Calculated distance to the site's neighbours and substitution energy of phosphorus-doped crystals that contain carbon

The following 10 phosphorus-doped crystals that contain carbon are listed with their distance to the site's neighbours and substitution energy, as calculated with PET-MAD-S 1.6 in the program UPET.

| crystal | crystal structure | defect | mean distance to neighbours (Å) | substitution energy (eV) |
|---|---|---|---|---|
| Hf2HC | R-3m | P-doped, cell of 28 atoms | 2.45 | 0.7 |
| Nb4WCN4 | P3m1 | P-doped, cell of 40 atoms | 2.35 | 1.0 |
| Nb2WCN2 | P3m1 | P-doped, cell of 24 atoms | 2.35 | 1.2 |
| NbMo2CN2 | P3m1 | P-doped, cell of 24 atoms | 2.34 | 1.0 |
| Si2GeC | P3m1 | P-doped, cell of 48 atoms | 2.32 | −0.5 |
| Ti3AlC | Pm-3m | P-doped, cell of 35 atoms | 2.28 | 1.3 |
| TaSiC2 | R3m | P-doped, cell of 28 atoms | 2.28 | 0.2 |
| Si3Ge2C | P3m1 | P-doped, cell of 24 atoms | 2.27 | −0.5 |
| Si5Ge2C | Pmm2 | P-doped, cell of 32 atoms | 2.15 | 0.4 |
| TaC | P6_3mc | P-doped, cell of 32 atoms | 1.80 | 2.2 |

The distance to the site's neighbours does not settle the substitution energy, as P-doped NbMo2CN2 and P-doped Si2GeC show. Their distance to the site's neighbours is close (2.34 Å against 2.32 Å), while their substitution energy is 1.0 eV against −0.5 eV. In this table, the distance to the site's neighbours and the substitution energy show no clear relation to each other. Grouping the table shows a mean substitution energy of −0.1 eV among the 4 crystals that contain silicon and of 1.2 eV among the remainder. The energies assume neutral defects and take the pure elements as the source and sink of the exchanged atoms.